The following table contains calculated density, maximum zone-centre phonon frequency without LO shift and lattice parameter a for 6 crystals of space group P3m1. All calculations used PBEsol+U and were run in VASP.

<table>
<tr><th>crystal</th><th>density (g/cm³)</th><th>max. phonon at Γ, no LO shift (cm⁻¹)</th><th>a (Å)</th></tr>
<tr><td>ZnSiN2</td><td>4.95</td><td>991</td><td>3.03</td></tr>
<tr><td>LiCrAsCl</td><td>3.92</td><td>326</td><td>3.58</td></tr>
<tr><td>LiCrAsI</td><td>5.01</td><td>319</td><td>3.85</td></tr>
<tr><td>LiCrAsBr</td><td>4.59</td><td>313</td><td>3.69</td></tr>
<tr><td>Zn2TeSe</td><td>5.73</td><td>213</td><td>4.09</td></tr>
<tr><td>SrZnCdAs2</td><td>5.86</td><td>193</td><td>4.32</td></tr>
</table>

As a rule, though not in every case, the lattice parameter a is smaller for crystals whose maximum zone-centre phonon frequency without LO shift is higher. LiCrAsI and LiCrAsBr provide a counterexample. The maximum zone-centre phonon frequency without LO shift of LiCrAsI is higher (319 cm⁻¹ against 313 cm⁻¹), but the lattice parameter a of LiCrAsI is larger (3.85 Å against 3.69 Å). ZnSiN2 shows the highest maximum zone-centre phonon frequency without LO shift of all entries, 991 cm⁻¹. At the other end of the range lies SrZnCdAs2, with 193 cm⁻¹. In the series LiCrAsCl 326 cm⁻¹, LiCrAsBr 313 cm⁻¹, LiCrAsI 319 cm⁻¹, only one element is replaced by members further down its group, but the maximum zone-centre phonon frequency without LO shift follows no uniform direction.